# Effective electron mass and volume per atom for a set of crystals that contain gold

Listed here are the effective electron mass and volume per atom of 12 crystals that contain gold, as obtained from r2SCAN calculations run in VASP.

| crystal | structure | electron mass (mₑ) | volume per atom (Å³) |
|---|---|---|---|
| La3Au3As4 | I-43d | 0.20 | 23.735 |
| GaAuS2 | R-3m | 0.26 | 20.136 |
| Cs2AgAuBr2Cl4 | Fmmm | 0.30 | 31.281 |
| CsAu3Te2 | P-3m1 | 0.31 | 35.810 |
| K3AuO | Pm-3m | 0.38 | 28.589 |
| LiAuCl2 | R-3m | 0.39 | 19.198 |
| LaAuSe2 | Pnnm | 0.40 | 28.695 |
| ZrGaAu | half-Heusler | 0.45 | 20.479 |
| KAuS | Cmcm | 0.48 | 27.548 |
| Au2SiPbS4 | I222 | 0.53 | 24.145 |
| Al2AgAuO4 | C2/m | 0.65 | 11.065 |
| Cs2AgAuO2 | C2/m | 0.94 | 30.390 |

No crystal in the table exceeds the volume per atom of CsAu3Te2, which is 35.810 Å³, and none falls below that of Al2AgAuO4, which is 11.065 Å³. The effective electron mass does not follow the volume per atom in any clear way here.

Two crystals of nearly equal volume per atom, La3Au3As4 at 23.735 Å³ and Au2SiPbS4 at 24.145 Å³, have a clearly different effective electron mass, namely 0.20 mₑ and 0.53 mₑ. The 3 crystals that contain caesium have a mean volume per atom of 32.494 Å³. For the others, the mean is 22.621 Å³.